Point defects in crystals that contain germanium: outward shift of the neighbours and maximum shift of a host atom

Listed: outward shift of the neighbours and maximum shift of a host atom of 10 point defects in crystals that contain germanium. All values were calculated with Tersoff in LAMMPS.

```
crystal  crystal structure                                                                                       defect  mean outward shift of neighbours (Å)  max. shift of a host atom (Å)
SiGe2                 P3m1                                            Ge-on-Si antisite (site 2 of 4), cell of 36 atoms                                  0.04                           0.04
SiGe15                  Pm                                                 Ge vacancy (site 15 of 15), cell of 31 atoms                                  0.09                           0.11
Si15Ge                Amm2                                                   Si vacancy (site 6 of 8), cell of 31 atoms                                  0.21                           0.21
SiGe4                 C2/m                                            Si-on-Ge antisite (site 4 of 4), cell of 30 atoms                                 −0.03                           0.03
SiGe3                 C2/m  Si-on-Ge antisite (next to 4 Ge), +1% biaxial strain in the (11-20) plane, cell of 32 atoms                                 −0.03                           0.03
SiGe5                   R3                                                   Si vacancy (site 1 of 2), cell of 23 atoms                                  0.16                           0.16
SiGe7                  R3m                                                   Ge vacancy (site 2 of 7), cell of 31 atoms                                  0.09                           0.11
Si5Ge                   Cm                                           Ge-on-Si antisite (site 5 of 10), cell of 36 atoms                                  0.04                           0.05
Si13Ge                  Cm                                           Ge-on-Si antisite (site 1 of 13), cell of 42 atoms                                  0.03                           0.04
SiGe                   R3m                                            Si-on-Ge antisite (site 3 of 5), cell of 30 atoms                                 −0.03                           0.04
```

The maximum shift of a host atom and the outward shift of the neighbours tend to increase together.